Calculated values (r2SCAN, VASP) of the band gap, surface energy and mean nearest-neighbour distance are tabulated for 10 films with (010) faces.

| crystal | crystal structure | film | band gap (eV) | surface energy (J/m²) | mean nearest-neighbour distance (Å) |
|---|---|---|---|---|---|
| HfTi3N2(010) | Amm2 | 10.4 Å | 0.000 | 2.4 | 2.077 |
| CoNiGe2(010) | Pmc2_1 | 11.7 Å | 0.000 | 2.0 | 2.303 |
| HfTi2CN2(010) | Immm | 8.8 Å | 0.000 | 1.5 | 2.111 |
| TiSiO4(010) | Cmmm | 9.4 Å | 0.973 | 1.4 | 1.817 |
| SnSiO4(010) | P2_12_12 | 7.4 Å | 2.252 | 1.2 | 1.743 |
| Al3AsP2(010) | Imm2 | 5.9 Å | 0.500 | 1.1 | 2.352 |
| PdGe(010) | Pnma | 3.6 Å | 0.000 | 1.0 | 2.510 |
| ZrHfSe4(010) | P2_1/m | 5.9 Å | 0.846 | 0.9 | 2.594 |
| In3SbP2(010) | Imm2 | 6.4 Å | 0.319 | 0.7 | 2.591 |
| CsGeBr2Cl(010) | Cm | 16.0 Å | 2.639 | 0.1 | 2.695 |

A tendency is seen for the surface energy to be lower in crystals whose mean nearest-neighbour distance is larger. CoNiGe2(010) and SnSiO4(010) run against this. CoNiGe2(010) has the larger mean nearest-neighbour distance (2.303 Å against 1.743 Å), but its surface energy, 2.0 J/m², is higher than the 1.2 J/m² of SnSiO4(010).

Surface energy: maximum for HfTi3N2(010) (2.4 J/m²), minimum for CsGeBr2Cl(010) (0.1 J/m²). Mean surface energy: 1.8 J/m² for the 3 crystals that contain titanium, 1.0 J/m² for all others.